Progress table: effective electron mass, density, elastic constant C12 and shear modulus of crystals that contain nitrogen

In this round I calculated effective electron mass, density, elastic constant C12 and shear modulus for 8 crystals that contain nitrogen using tblite with GFN1-xTB, and I list the values here.

```
crystal          electron mass (mₑ)  density (g/cm³)  C12 (GPa)  shear modulus (GPa)
BN (P6_3/mmc)                   0.7             2.24     240.04                79.69
B6PN5 (P-62m)                   0.5             2.33     241.84                70.71
B6AsN5 (P-62m)                  0.3             2.97     256.03                73.29
B4P3N (P-43m)                   0.9             3.02     110.40               159.82
AlB4N5 (R3m)                    2.5             3.36     134.83               211.03
HfSi5N8 (I-4)                   4.4             4.63     170.41                66.24
Si5PbN8 (F-43m)                 0.4             5.50     122.92               136.71
Si5PbN8 (R-3m)                  0.3             5.59      97.28               157.12
```

Among these results, HfSi5N8 has the lowest shear modulus (66.24 GPa) and AlB4N5 the highest shear modulus (211.03 GPa). I see a general tendency for a higher shear modulus to go with a lower elastic constant C12. I note an exception in B6AsN5 compared with HfSi5N8: its shear modulus is higher (73.29 GPa versus 66.24 GPa), while its elastic constant C12 is higher (256.03 GPa versus 170.41 GPa).